The table lists bulk modulus and electron mean free path at 300 K for 9 crystals that contain nickel, calculated with PBEsol in the unnamed code.

```
crystal     structure  bulk modulus (GPa)  electron mean free path at 300 K (nm)
YNi2Si2        I4/mmm                 149                                   7.15
NiGe             Pnma                 156                                  13.35
Al4CoNi2Cu       Pmmm                 167                                  11.48
In4NiPd        P4/mmm                  92                                  16.20
Al2NiAg       Heusler                 142                                  16.63
NiCuRu           P3m1                 235                                   5.48
Nb2NiSi2         Immm                 216                                  11.40
In2Ni3Sn        P-6m2                 124                                  13.46
NiRh2            Immm                 274                                   4.76
```

In4NiPd has the lowest bulk modulus in the table, at 92 GPa. The highest bulk modulus, 274 GPa, is found for NiRh2. Crystals with a longer electron mean free path at 300 K tend to have a lower bulk modulus. An exception is Al4CoNi2Cu: its electron mean free path at 300 K is longer than that of YNi2Si2 (11.48 nm against 7.15 nm), but its bulk modulus is higher (167 GPa against 149 GPa).